Below are calculated values of change in volume per atom and density of states near the Fermi level for 10 point defects in crystals that contain vanadium. All calculations used PBEsol in the unnamed plane-wave code.

| crystal | crystal structure | defect | change in volume (%) | DOS within 0.4 eV of the Fermi level (states/eV per atom) |
|---|---|---|---|---|
| ZrV2 | I4_1/amd | 12.5% Ta, +2.4% biaxial strain in the (001) plane | −0.7 | 1.7 |
| V3Ge | Pm-3n | As-doped, cell of 32 atoms | −0.2 | 1.2 |
| V3Sn | Pm-3n | 16.7% Mo | 1.6 | 1.2 |
| V3Ir | Pm-3n | Ru-doped, cell of 32 atoms | −0.1 | 0.8 |
| VIr3 | I4/mmm | Cu-doped, cell of 32 atoms | −0.4 | 0.8 |
| TiV7Al4C4 | Pm | 7.14% Nb | 1.5 | 0.5 |
| VO2 | P4_2/mnm | Si-doped, cell of 24 atoms | 4.8 | 0.5 |
| TaVO4 | Cmmm | 6.25% Cl | 4.0 | 0.4 |
| Ti2Ta2VC5 | R-3m | 25% Pb | 5.2 | 0.3 |
| Sr2VO4 | I4/mmm | Bi-doped, cell of 35 atoms | 7.0 | 0.3 |

The change in volume per atom ranges from −0.7 % for ZrV2 with 12.5% Ta to 7.0 % for Bi-doped Sr2VO4. As a rule, the density of states near the Fermi level is lower for the crystals whose change in volume per atom is larger. Compare V3Sn with 16.7% Mo and Ru-doped V3Ir. The change in volume per atom is 1.6 % for V3Sn with 16.7% Mo and −0.1 % for Ru-doped V3Ir, and the density of states near the Fermi level is 1.2 states/eV per atom for V3Sn with 16.7% Mo and 0.8 states/eV per atom for Ru-doped V3Ir. The crystal with the larger change in volume per atom thus has the higher density of states near the Fermi level, against the tendency. For the 3 crystals that contain oxygen, the mean change in volume per atom is 5.3 %, compared with 1.0 % for the others.